Crystals of space group Fm-3m: computed formation energy and longitudinal speed of sound

The table lists 12 crystals of space group Fm-3m. For each, it gives the formation energy and longitudinal speed of sound. The values were calculated with PBEsol in GPAW.

| crystal | formation energy (eV/atom) | longitudinal speed of sound (km/s) |
|---|---|---|
| Rb2KAlF6 | −3.1657 | 4.396 |
| Ca2NbAlO6 | −3.0389 | 8.687 |
| Rb2KAsF6 | −2.5112 | 3.812 |
| Ba2TiPbO6 | −2.4788 | 5.980 |
| Rb2NaYCl6 | −2.1662 | 3.604 |
| In2SnF6 | −2.0930 | 2.370 |
| Cs2AlInCl6 | −1.6725 | 3.200 |
| K2CuPCl6 | −1.1474 | 4.731 |
| Cs2PtI6 | −1.0514 | 1.851 |
| Pd6SnPb | −0.4207 | 4.481 |
| NbMo3 | −0.0925 | 6.366 |
| TaNb3 | −0.0030 | 4.769 |

Knowing the longitudinal speed of sound did not help to predict the formation energy here. The two were not clearly related. Compare Rb2KAlF6 with Pd6SnPb. Their longitudinal speed of sound values were close, 4.396 km/s and 4.481 km/s. Their formation energy values, −3.1657 eV/atom and −0.4207 eV/atom, were clearly apart.